### Crystals of space group P4/mmm compared by Fermi velocity, mean nearest-neighbour distance and degree of spin polarisation near the Fermi level

Below are r2SCAN+rVV10 values of Fermi velocity, mean nearest-neighbour distance and degree of spin polarisation near the Fermi level for 6 crystals of space group P4/mmm, obtained with VASP.

```
crystal  mean Fermi velocity (×10⁵ m/s)  mean nearest-neighbour distance (Å)  degree of spin polarisation (%)
MnGa                                5.5                               2.6574                             27.0
NbCo2Pt                             3.7                               2.6320                             43.1
MnAl                                5.1                               2.6286                             46.8
FeNi                                5.4                               2.4992                             56.0
SrFeO2                              3.1                               2.1317                             62.6
NbCo2Ni                             3.6                               2.5500                             78.0
```

Crystals with a higher degree of spin polarisation near the Fermi level mostly have a smaller mean nearest-neighbour distance. The trend does not hold for NbCo2Ni and FeNi: with a higher degree of spin polarisation near the Fermi level (78.0 % against 56.0 %), NbCo2Ni has a larger mean nearest-neighbour distance (2.5500 Å against 2.4992 Å). Among these crystals, NbCo2Ni shows the highest degree of spin polarisation near the Fermi level and MnGa the lowest, with 78.0 % and 27.0 %.